Calculations with r2SCAN in GPAW yield the defect formation energy and density of states near the Fermi level for 8 point defects in crystals that contain silicon. These values make up the table.

```
crystal     crystal structure                                                defect  defect formation energy (eV)  DOS within 0.4 eV of the Fermi level (states/eV per atom)
ZrWSi                   P-62m   Si vacancy (next to 3 W and 6 Zr), cell of 26 atoms                           3.7                                                        0.7
Ti3IrSi4                   Pm            Ti vacancy (site 1 of 3), cell of 31 atoms                           2.0                                                        0.5
NbSi2                  P6_222                   Nb-on-Si antisite, cell of 27 atoms                           1.2                                                        0.3
WSiC2                    P3m1     Si-on-C antisite (next to 4 Si), cell of 32 atoms                           3.5                                                        0.3
SiGeSn                   P3m1  Si vacancy (next to 3 Si and 1 Sn), cell of 23 atoms                           1.8                                                        0.2
LiAlSi                 P4/nmm                   Li-on-Si antisite, cell of 24 atoms                           1.0                                                        0.2
Si4Ge2SnC3               P3m1     Si-on-Ge antisite (3-fold site), cell of 30 atoms                          -0.2                                                        0.1
SiGe2C                  P-4m2                   Ge-on-Si antisite, cell of 32 atoms                           0.1                                                        0.1
```

Of the crystals in the table, 3 contain germanium. Their density of states near the Fermi level averages 0.1 states/eV per atom, against 0.4 states/eV per atom for the others. On the whole, the crystals with the higher density of states near the Fermi level are also those with the higher defect formation energy. Compare the Ti vacancy in Ti3IrSi4 with the Si-on-C antisite in WSiC2. The density of states near the Fermi level is 0.5 states/eV per atom for the Ti vacancy in Ti3IrSi4 and 0.3 states/eV per atom for the Si-on-C antisite in WSiC2. The defect formation energy, however, is 2.0 eV for the Ti vacancy in Ti3IrSi4 and 3.5 eV for the Si-on-C antisite in WSiC2, so it is lower for the Ti vacancy in Ti3IrSi4.